For 15 crystals of space group C2/m, we calculated the band gap and volume per atom with MS2 in VASP, and the results are collected in the table below. Mean atomic masses were taken from the formulas and are not results of the calculations.

| crystal | band gap (eV) | volume per atom (Å³) | mean atomic mass (u) |
|---|---|---|---|
| Zr2HfSiO8 | 2.8 | 11.344 | 43 |
| YScAlN3 | 0.6 | 11.725 | 34 |
| Ta2ZnO6 | 4.0 | 12.236 | 58 |
| CoNi3Si8 | 0.0 | 12.768 | 38 |
| Sr2HfTiO6 | 3.0 | 12.769 | 50 |
| Co2NiRuSi8 | 0.0 | 13.171 | 42 |
| Sr2HfSnO6 | 4.5 | 13.432 | 57 |
| Sr2HfPbO6 | 2.5 | 14.193 | 66 |
| Ba2PbBiO6 | 0.0 | 16.242 | 79 |
| Au | 0.0 | 16.912 | 197 |
| Cr3Se4 | 0.0 | 19.618 | 67 |
| Ge6TeSe5 | 0.0 | 22.446 | 80 |
| Se | 0.0 | 22.472 | 79 |
| Cs2SnSe3 | 2.3 | 41.371 | 104 |
| Cs2PbSe3 | 1.4 | 42.294 | 118 |

Cs2PbSe3 shows the largest volume per atom in the set, 42.294 Å³, and Zr2HfSiO8 the smallest, 11.344 Å³. With few exceptions, the mean atomic mass is higher where the volume per atom is larger. One departure from this trend involves Co2NiRuSi8 and Ta2ZnO6: although the volume per atom of Co2NiRuSi8 is larger (13.171 Å³ versus 12.236 Å³), its mean atomic mass, 42 u, is lower than that of Ta2ZnO6, 58 u. Of the crystals in the table, 5 contain selenium. Their mean volume per atom is 29.640 Å³, whereas that of the others is 13.479 Å³.